We calculated the effective electron mass, effective hole mass and Poisson's ratio of 9 crystals of three elements with PBE. The runs were done in GPAW 26.7.0. The table below collects the results.

| crystal | electron mass (mₑ) | hole mass (mₑ) | Poisson's ratio |
|---|---|---|---|
| SiTeS (I2_12_12_1) | 0.545 | 0.762 | 0.205 |
| Li3PSe4 (I-42m) | 1.062 | 1.052 | 0.338 |
| NaAgTe (P4/nmm) | 0.076 | 0.176 | 0.328 |
| CaPb3Se4 (Pm-3m) | 0.121 | 0.122 | 0.260 |
| HfNiSi (half-Heusler) | 0.646 | 0.676 | 0.264 |
| Na3AsSe4 (P-42_1c) | 0.494 | 0.808 | 0.333 |
| HfNF (Pmn2_1) | 0.882 | 0.885 | 0.305 |
| AlGaSe3 (Cc) | 0.187 | 1.181 | 0.215 |
| CuAgCl2 (P3m1) | 0.202 | 0.837 | 0.422 |

At 0.422, CuAgCl2 shows the highest Poisson's ratio of the set. SiTeS shows the lowest, with 0.205. The table gives no clear link between the Poisson's ratio and the effective hole mass. NaAgTe and Na3AsSe4 have nearly the same Poisson's ratio, at 0.328 and 0.333. Their effective hole masses differ clearly, at 0.176 mₑ and 0.808 mₑ.